### Volume per atom and bulk modulus of crystals that contain vanadium

For 16 crystals that contain vanadium, volume per atom and bulk modulus were calculated with PET-OMAD-S, using UPET. The results are tabulated below.

| crystal | structure | volume per atom (Å³) | bulk modulus (GPa) |
|---|---|---|---|
| Sc2V2AlGaAs2 | P2_1 | 16.2 | 113.3 |
| VW3 | Cmmm | 15.1 | 264.0 |
| TaVSi2Ge2 | Cm | 14.3 | 159.0 |
| Ta3V | Fm-3m | 16.6 | 171.3 |
| VWSi2 | Pmm2 | 13.7 | 200.9 |
| NbVAsP | Imm2 | 15.1 | 166.0 |
| Ti3VC2N2 | R-3m | 9.3 | 273.7 |
| VW4 | Fmmm | 15.2 | 269.8 |
| Nb3V3As2 | R32 | 14.7 | 173.6 |
| HfV3C4 | Pm-3m | 9.7 | 280.8 |
| NbV2WGe8 | Pmmm | 14.9 | 148.8 |
| Li4Hf2TaV | Pmm2 | 17.8 | 62.1 |
| Nb5VAs2 | P-4m2 | 16.0 | 168.7 |
| TiVSi2 | Cmmm | 13.4 | 152.2 |
| Ta3V2WC6 | P-6 | 10.9 | 270.7 |
| VMo3C2 | Pc | 11.8 | 270.2 |

Bulk modulus is highest for HfV3C4, at 280.8 GPa, and lowest for Li4Hf2TaV, at 62.1 GPa. The table shows bulk modulus falling as volume per atom rises. Crystals with a larger volume per atom mostly have a lower bulk modulus. VW4 and TiVSi2 break the pattern. Volume per atom: 15.2 Å³ for VW4, 13.4 Å³ for TiVSi2. Bulk modulus: 269.8 GPa for VW4, 152.2 GPa for TiVSi2, so the bulk modulus of VW4 is higher. The same break in the trend shows for Ta3V and NbV2WGe8. The volume per atom of Ta3V is larger, 16.6 Å³ against 14.9 Å³, while its bulk modulus (171.3 GPa) is higher than that of NbV2WGe8 (148.8 GPa). With volume per atom of 15.1 Å³ and 14.9 Å³, VW3 and NbV2WGe8 are near twins in that respect. In bulk modulus they differ: 264.0 GPa and 148.8 GPa. The 4 crystals that contain carbon have a mean bulk modulus of 273.9 GPa. The others average 170.8 GPa.

Not all of these crystals are known to be makeable. Some are purely hypothetical, and these calculations cannot tell which can be made.